# Mean nearest-neighbour distance and density of crystals of space group C2/m

We calculate the mean nearest-neighbour distance and density of 17 crystals of space group C2/m with PET-OMAD-S in UPET and collect the values in the table below. The formula alone fixes the mean atomic mass, so it is not a calculated result.

| crystal | mean nearest-neighbour distance (Å) | mean atomic mass (u) | density (g/cm³) |
|---|---|---|---|
| NaLi2Co3O6 | 1.9542 | 26 | 5.07 |
| TiGe3O8 | 1.8935 | 33 | 5.64 |
| AlCo2CuO4 | 1.8806 | 34 | 5.78 |
| Na2LiRh3O6 | 2.1119 | 38 | 6.12 |
| Y2Ge2O7 | 1.8418 | 40 | 4.69 |
| AlIn2N3 | 2.1397 | 50 | 7.30 |
| ZrHfCo4Si4 | 2.3422 | 62 | 7.86 |
| Sr2ZrHfN4 | 2.3356 | 63 | 7.39 |
| HfWO5 | 1.8864 | 63 | 7.48 |
| Ba2Hg3Pd7O14 | 2.0657 | 71 | 8.53 |
| Zn4TeSe2S | 2.5526 | 72 | 6.34 |
| Cd4SeS3 | 2.6927 | 78 | 6.37 |
| Ga3Pd7 | 2.5317 | 95 | 11.04 |
| ZrHf | 3.1043 | 135 | 10.14 |
| Pt2IrTe6 | 2.6710 | 150 | 10.22 |
| In2Au3Sn | 2.7862 | 157 | 12.51 |
| Ta10NbV | 2.7705 | 163 | 15.61 |

Y2Ge2O7 shows the lowest density, 4.69 g/cm³, and Ta10NbV the highest, 15.61 g/cm³. Crystals with a higher density mostly have a higher mean atomic mass as well. Compare ZrHfCo4Si4 with Zn4TeSe2S: ZrHfCo4Si4 has the higher density (7.86 g/cm³ versus 6.34 g/cm³) but the lower mean atomic mass (62 u versus 72 u). The volume per atom explains the result. For Zn4TeSe2S it is 19.0 Å³, for ZrHfCo4Si4 only 13.1 Å³. This difference more than makes up for the heavier atoms of Zn4TeSe2S, so Zn4TeSe2S has the lower density. We split the table: the 7 crystals that contain oxygen average 6.19 g/cm³ in density, the others 9.48 g/cm³.